Calculated maximum atomic spin moment and band gap of crystals of three elements

For this exercise we took 8 crystals of three elements and calculated their maximum atomic spin moment and band gap with HSE06, using VASP 6.6.1. The results are in the table. All structures had been relaxed with PBEsol before we ran the calculations described here. We did not calculate the mean atomic mass. It came straight from the formula of each crystal.

| crystal | structure | mean atomic mass (u) | max. spin moment of an atom (μB) | band gap (eV) |
|---|---|---|---|---|
| TiMoTe4 | P4/mmm | 109.04 | 1.89 | 0.0 |
| MnZnTe2 | P4/mmm | 93.88 | 4.36 | 0.0 |
| KFeSe2 | C2/c | 63.22 | 3.52 | 1.9 |
| GdNbO4 | I4_1/amd | 52.36 | 6.84 | 5.6 |
| CsMnCl3 | R-3m | 58.84 | 4.57 | 4.1 |
| FeNiSb | P-62m | 78.77 | 3.15 | 0.0 |
| NiHgF3 | cubic perovskite | 63.26 | 1.82 | 0.0 |
| MnBi2Se4 | C2/m | 112.68 | 4.45 | 1.2 |

The band gap and the maximum atomic spin moment tended to move together. Crystals whose band gap was larger mostly had a maximum atomic spin moment that was larger. The trend breaks for KFeSe2 and MnZnTe2. Although the band gap of KFeSe2 is larger (1.9 eV, compared with 0.0 eV for MnZnTe2), the maximum atomic spin moment of KFeSe2 is smaller (3.52 μB, compared with 4.36 μB).